Calculated quantities: maximum shift of a host atom, defect formation energy and gap between filled and empty levels. Set: 9 copper interstitials in crystals that contain oxygen. Method: PBEsol. Program: unnamed code.

\begin{tabular}{lrrrrr}
\hline
crystal & crystal structure & defect & max. shift of a host atom (Å) & defect formation energy (eV) & gap between filled and empty levels (eV) \\
\hline
NbVO5 & Cc & Cu interstitial, cell of 29 atoms & 0.2 & 0.756 & 0.108 \\
ZnCdO2 & Pmn2\_1 & Cu interstitial, cell of 33 atoms & 0.8 & 1.731 & 0.000 \\
Os3Sn15O14 & Cm & Cu interstitial, cell of 33 atoms & 0.3 & 2.286 & 0.000 \\
ZnO & P4\_2/mnm & Cu interstitial, cell of 33 atoms & 0.5 & 2.401 & 0.000 \\
ScNbPb2O6 & Amm2 & Cu interstitial, cell of 31 atoms & 0.8 & 2.848 & 0.000 \\
SiO2 & C2 & Cu interstitial, cell of 37 atoms & 0.1 & 3.894 & 0.177 \\
AlPO4 & I-4 & Cu interstitial, −1.5\% biaxial strain in the (001) plane, cell of 49 atoms & 0.2 & 4.106 & 0.310 \\
K2CO3 & C2/c & Cu interstitial, cell of 37 atoms & 1.4 & 4.145 & 0.490 \\
LaOF & R-3m & Cu interstitial, cell of 25 atoms & 0.1 & 4.241 & 0.219 \\
\hline
\end{tabular}

Crystals with a higher defect formation energy mostly have a larger gap between filled and empty levels as well. The tendency does not hold for the Cu interstitial in ZnO compared with the Cu interstitial in NbVO5. Although the defect formation energy of the Cu interstitial in ZnO is higher (2.401 eV against 0.756 eV), its gap between filled and empty levels, 0.000 eV, is smaller than the 0.108 eV of the Cu interstitial in NbVO5. The energies listed are those of neutral defects, where atoms are exchanged with the pure elements.